### Crystals that contain silicon and their formation energy and estimated Vickers hardness

The formation energy and estimated Vickers hardness were calculated for 10 crystals that contain silicon. The method is PET-OMAD-S. The program is UPET 0.3.1.

| crystal | structure | formation energy (eV/atom) | estimated Vickers hardness (GPa) |
|---|---|---|---|
| Si9GeC2 | Cm | 0.160 | 9.6 |
| Si13Ge | R3 | 0.002 | 7.5 |
| Si5Ge | C2/m | 0.005 | 7.3 |
| Si2Ge3C | Cm | 0.359 | 6.7 |
| Si3Ge7 | R3m | 0.011 | 6.5 |
| Si9Sn | Imm2 | 0.046 | 6.5 |
| Si5Ge7Sn2 | Imm2 | 0.043 | 5.6 |
| Si2Ge3Sn | Pmn2_1 | 0.048 | 5.4 |
| SiSn | wurtzite | 0.141 | 4.4 |
| SiGe2Sn3 | Imm2 | 0.088 | 3.2 |

The formation energy is highest for Si2Ge3C (0.359 eV/atom) and lowest for Si13Ge (0.002 eV/atom). In this table, the estimated Vickers hardness does not follow the formation energy in any clear way.